## Calculated lattice parameter b, formation energy and lattice parameter c for crystals of space group P2_12_12

The table below lists the lattice parameter b, formation energy and lattice parameter c of 10 crystals of space group P2_12_12, all calculated with r2SCAN in VASP 6.6.1.

| crystal | b (Å) | formation energy (eV/atom) | c (Å) |
|---|---|---|---|
| ZrSiO4 | 4.96 | -3.1227 | 5.4091 |
| SnSiO4 | 4.91 | -2.2328 | 5.4245 |
| NbAlO4 | 4.95 | -3.0704 | 5.4849 |
| HfVO4 | 5.06 | -3.2405 | 5.5718 |
| HfTiO4 | 5.08 | -3.6113 | 5.6243 |
| ZrTiO4 | 5.11 | -3.5321 | 5.6514 |
| HfNbO4 | 5.25 | -3.2781 | 5.7105 |
| HfSnO4 | 5.20 | -2.8794 | 5.7237 |
| ZrHfO4 | 5.22 | -3.8315 | 5.7284 |
| ZrNbO4 | 5.28 | -3.2106 | 5.7347 |

Crystals with a larger lattice parameter c mostly show a larger lattice parameter b as well, with some exceptions. Comparing SnSiO4 and ZrSiO4 shows an exception. The lattice parameter c is larger for SnSiO4 (5.4245 Å) than for ZrSiO4 (5.4091 Å). The lattice parameter b, however, is smaller for SnSiO4 (4.91 Å) than for ZrSiO4 (4.96 Å). In this set, SnSiO4 has the smallest lattice parameter b, at 4.91 Å, and ZrNbO4 the largest lattice parameter b, at 5.28 Å. The 5 crystals that contain hafnium have a mean lattice parameter b of 5.16 Å, compared with 5.04 Å for the rest.